Mean nearest-neighbour distance and surface energy calculated for films that contain nickel

Here we turn to 14 films that contain nickel, whose mean nearest-neighbour distance and surface energy were calculated with MACE-MPA-0. All calculations were made in MACE, and the table below sets out the results.

```
crystal,crystal structure,film,mean nearest-neighbour distance (Å),surface energy (J/m²)
FeNi(110),P4/mmm,14.0 Å,2.49,2.59
Ni2Mo(110),Immm,10.5 Å,2.57,2.31
Ni3Pd2(100),C2/m,11.0 Å,2.52,1.98
VNiSi(110),half-Heusler,5.7 Å,2.32,1.93
NiPtRu2(110),Pmmm,6.5 Å,2.54,1.92
LaNiBN(100),P4/nmm,5.6 Å,1.86,1.47
CoNi2Si6(11-20),P-3m1,3.8 Å,2.31,1.39
CaNi2Si2(100),I4/mmm,3.9 Å,2.39,1.24
Ni2CuSn(100),Ama2,6.5 Å,2.56,1.18
LuYInNi2(010),Amm2,3.8 Å,2.51,1.15
LaMg2Ni(001),Cmcm,4.1 Å,2.73,1.00
NiP2(001),Pa-3,8.1 Å,2.21,0.90
NiPdSiGe(110),Pmm2,7.0 Å,2.46,0.74
NiBi(10-10),NiAs type,14.5 Å,2.65,0.70
```

If one sorts the table by surface energy, the mean nearest-neighbour distance shows no clear pattern along the list. The largest mean nearest-neighbour distance in the table belongs to LaMg2Ni(001) (2.73 Å), the smallest to LaNiBN(100) (1.86 Å).